Each of the 7 films with (11-20) faces in the table has been treated with PBEsol in CP2K, and the surface energy and density of states near the Fermi level given there are the results of these calculations.

\begin{tabular}{lrrrr}
\hline
crystal & crystal structure & film & surface energy (J/m²) & DOS within 0.2 eV of the Fermi level (states/eV per atom) \\
\hline
MoC(11-20) & WC type & 7.2 Å & 3.83 & 0.46 \\
HfWC(11-20) & P3m1 & 6.2 Å & 3.32 & 0.63 \\
TaNbC2(11-20) & P-6m2 & 7.4 Å & 2.56 & 0.53 \\
HfMoN2(11-20) & P-6m2 & 6.0 Å & 1.94 & 0.87 \\
Al3NiCu(11-20) & P3m1 & 8.1 Å & 1.56 & 0.32 \\
PdTeSe(11-20) & P3m1 & 5.9 Å & 0.75 & 0.30 \\
Li5In4(11-20) & P-3m1 & 4.7 Å & 0.62 & 0.29 \\
\hline
\end{tabular}

A higher density of states near the Fermi level generally goes along with a higher surface energy in this table. Counter to this trend, the density of states near the Fermi level of HfMoN2(11-20) (0.87 states/eV per atom) is higher than that of MoC(11-20) (0.46 states/eV per atom), and yet the surface energy of HfMoN2(11-20) (1.94 J/m²) is lower than that of MoC(11-20) (3.83 J/m²). The density of states near the Fermi level ranges from 0.29 states/eV per atom for Li5In4(11-20) to 0.87 states/eV per atom for HfMoN2(11-20).